Table of elastic constant C12, transverse speed of sound and estimated Vickers hardness, crystals of space group P3m1

Calculated values (PET-OMat-S, UPET 0.3.1) of the elastic constant C12, transverse speed of sound and estimated Vickers hardness are tabulated for 10 crystals of space group P3m1.

```
crystal      C12 (GPa)  transverse speed of sound (km/s)  estimated Vickers hardness (GPa)
Si4GeC5           90.5                              6.81                              26.3
AlBP2             48.1                              5.40                              11.3
Al3GaB2N6        181.1                              5.16                              15.3
Si5C              49.5                              4.94                               9.2
GaInN2            86.8                              3.48                              11.6
AlGa2AsP2         42.5                              3.42                               6.8
InB2AsP2          30.8                              3.34                               7.7
Ga4In2As3P3       38.3                              2.68                               5.1
In8P3N5           55.9                              2.50                               5.4
GaIn2As2P         33.5                              2.40                               4.3
```

Of all entries, the elastic constant C12 is highest for Al3GaB2N6, at 181.1 GPa, and lowest for InB2AsP2, at 30.8 GPa. Crystals with a higher estimated Vickers hardness mostly have a higher elastic constant C12 as well. An exception is AlBP2: its estimated Vickers hardness is higher than that of In8P3N5 (11.3 GPa against 5.4 GPa), yet its elastic constant C12 is lower (48.1 GPa against 55.9 GPa). The tendency is also not followed by InB2AsP2 when compared with Ga4In2As3P3. Although a higher estimated Vickers hardness is recorded for InB2AsP2 (7.7 GPa, against 5.1 GPa for Ga4In2As3P3), its elastic constant C12 of 30.8 GPa is lower than that of Ga4In2As3P3, which is 38.3 GPa. A mean elastic constant C12 of 41.5 GPa is found for the 6 crystals that contain phosphorus, against 102.0 GPa for the rest.